**Calculated density of states near the Fermi level and mean nearest-neighbour distance of crystals that contain zirconium**

Below are 11 crystals that contain zirconium. The density of states near the Fermi level and mean nearest-neighbour distance shown for them are PBEsol results from VASP 6.6.1. The mean atomic mass is not a calculated result. It follows directly from the formula.

```
crystal,DOS within 0.2 eV of the Fermi level (states/eV per atom),mean nearest-neighbour distance (Å),mean atomic mass (u)
ZrTi (Pmmn),1.145,2.972,69.55
ZrHfCu (I4mm),0.538,2.797,111.09
ZrSi3Ge2C2 (Pmm2),0.352,2.050,43.10
Zr4Ge3Sn (P3m1),0.622,2.694,87.69
Zr3Ga2Cu4 (P-62m),0.555,2.529,74.14
ZrCoP2 (P4/nmm),0.618,2.415,53.03
ZrHfMo4 (F-43m),0.541,2.809,108.92
ZrSi2 (Cmcm),0.218,2.566,49.13
ZrVSe4 (P4/mmm),0.446,2.714,76.34
ZrO (P-62m),0.052,2.173,53.61
ZrHfNb2Si4 (Pmm2),0.457,2.619,70.98
```

Now compare the mean atomic mass with the mean nearest-neighbour distance. Crystals whose mean atomic mass is higher mostly have a larger mean nearest-neighbour distance too. This is a tendency, not a strict rule. Not every pair follows this. For Zr4Ge3Sn, the mean atomic mass is 87.69 u, above the 69.55 u of ZrTi. But the mean nearest-neighbour distance of Zr4Ge3Sn is 2.694 Å, which is smaller than the 2.972 Å of ZrTi. In the table, ZrTi has the largest mean nearest-neighbour distance. That value is 2.972 Å. At the other end sits ZrSi3Ge2C2, with 2.050 Å.